Table of elastic constant C11, elastic constant C13, elastic constant C12 and transverse speed of sound for crystals that contain indium

Below are the elastic constant C11, elastic constant C13, elastic constant C12 and transverse speed of sound of 13 crystals that contain indium. Each value was computed with PET-OMAD-S+D3(BJ) in UPET.

```
crystal     structure  C11 (GPa)  C13 (GPa)  C12 (GPa)  transverse speed of sound (km/s)
Sc2GaIn2N5        R3m      360.7     112.28        146                              3.85
Al2InSb2As      I-4m2       94.3      46.97         30                              2.18
GaInP2          P-4m2      130.2      61.25         37                              2.72
Ga4InSb5        I-4m2       88.9      41.60         24                              2.03
YSc2In2N5         R3m      357.3      98.05        113                              4.11
GaInSb2         P-4m2       88.1      40.06         23                              1.99
InSb         wurtzite       67.4      25.54         32                              1.75
InPS4             I-4       55.2      22.78         23                              2.34
In7Sb2As5         R3m       88.7      34.93         39                              1.97
Ga4InN5         I-4m2      317.1     142.51         67                              3.62
GaInAs2         P-4m2      108.4      50.74         29                              2.26
In2SbP           P3m1       80.5      33.01         43                              1.89
ScAl2InN4       P-42m      226.5     140.12        139                              3.94
```

As a rule, a higher elastic constant C11 goes with a higher transverse speed of sound, though not in every case. Compare In7Sb2As5 (elastic constant C11 88.7 GPa, transverse speed of sound 1.97 km/s) with InPS4 (elastic constant C11 55.2 GPa, transverse speed of sound 2.34 km/s). The elastic constant C11 is higher for In7Sb2As5, but the transverse speed of sound is lower, contrary to the tendency. The transverse speed of sound ranges from 1.75 km/s for InSb to 4.11 km/s for YSc2In2N5. Calculations of this kind do not show whether all of these crystals can be made. Some of them exist only on paper.